Overview of density of states near the Fermi level and work function in films that contain nickel

The table lists the density of states near the Fermi level and work function of 8 films that contain nickel, calculated with PBE in CP2K. The crystal structures were relaxed beforehand with a different method, PBEsol.

| crystal | crystal structure | film | DOS within 0.2 eV of the Fermi level (states/eV per atom) | work function (eV) |
|---|---|---|---|---|
| FeNi(110) | P4/mmm | 8.7 Å | 0.8 | 4.26 |
| Al2CoNi(110) | P4/mmm | 6.0 Å | 0.7 | 4.97 |
| CoNiB2(100) | C2/m | 7.2 Å | 0.6 | 5.05 |
| NiPdGe(100) | Pmn2_1 | 5.8 Å | 0.6 | 4.64 |
| Ni2B(101) | I4/mcm | 8.0 Å | 0.6 | 4.88 |
| NiSi(100) | Pmmn | 7.4 Å | 0.4 | 4.99 |
| MgNi2P(100) | Pnma | 6.4 Å | 0.4 | 3.62 |
| Ni3PtSi4(001) | – | 11 Å, Pt at the surface | 0.3 | 4.62 |

No clear tendency links the work function of these crystals to their density of states near the Fermi level. With 4.64 eV and 4.62 eV, the work function of NiPdGe(100) and Ni3PtSi4(001) is almost equal. Their density of states near the Fermi level differs clearly, 0.6 states/eV per atom for NiPdGe(100) and 0.3 states/eV per atom for Ni3PtSi4(001).